Calculated band gap on the k-point mesh and net spin moment per atom outside the frozen 4f shells for crystals that contain neodymium

Below you will find 15 crystals that contain neodymium. Their band gap on the k-point mesh and net spin moment per atom outside the frozen 4f shells were calculated with r2SCAN, and VASP was the program used. Before these calculations, the crystal structures had been relaxed with PBE+U. Zero stands for any gap under 0.1 eV.

| crystal | structure | gap on the k-point mesh (eV) | net moment per atom, without frozen 4f (μB) |
|---|---|---|---|
| NdVO3 | Pnma | 0.7 | 0.000 |
| La3NdCr4O12 | Pm | 2.3 | 0.000 |
| CaNdCoO4 | Cmcm | 0.3 | 0.000 |
| Nd2NiRuO6 | P2_1/c | 0.4 | 0.000 |
| LaNd3Cr4O12 | Pm | 2.4 | 0.000 |
| NdVPb2O6 | C2/c | 1.2 | 0.000 |
| Ba3NdCoO6 | R-3c | 1.9 | 0.000 |
| NdFe3Co4O12 | P1 | 0.1 | 0.050 |
| Sr3NdV2O9 | P6_3/mmc | 0.2 | 0.067 |
| Nd2NiPtO6 | P2_1/c | 1.7 | 0.200 |
| NdFe3B4O12 | C2 | 1.6 | 0.250 |
| Nd2CrSbO6 | I4mm | 1.9 | 0.300 |
| NdCrSO6 | P-31c | 2.6 | 0.334 |
| Nd2MnGaO6 | P2_1/c | 0.9 | 0.400 |
| Sr2NdMn2O7 | I4/mmm | 0.0 | 0.583 |

A first guess might be that band gap on the k-point mesh and net spin moment per atom outside the frozen 4f shells go together, but in this table they show no clear relation.